Computed electron affinity and minimum direct gap of sheets that contain tin

Calculations with SCAN in VASP provided the electron affinity and minimum direct gap of the 7 sheets that contain tin collected in the following table. Structural relaxation preceded these calculations and was performed with rev-vdW-DF2.

```
crystal            form  electron affinity (eV)  minimum direct gap (eV)
Sn2AsBr    single layer                     4.6                     1.06
SnBiSbTe4  single layer                     4.3                     0.84
SnPbO2         2 layers                     2.8                     1.63
SnO            3 layers                     3.2                     2.54
SnSe           3 layers                     3.6                     1.12
SnPS3          2 layers                     4.1                     2.04
SnSb2Te4       2 layers                     4.4                     0.37
```

In general, the electron affinity tends to be smaller where the minimum direct gap is larger. Sn2AsBr and SnBiSbTe4 do not follow the tendency. The minimum direct gap is 1.06 eV for Sn2AsBr and 0.84 eV for SnBiSbTe4, so larger for Sn2AsBr, while the electron affinity of Sn2AsBr (4.6 eV) is larger than that of SnBiSbTe4 (4.3 eV). The minimum direct gap ranges from 0.37 eV for SnSb2Te4 to 2.54 eV for SnO.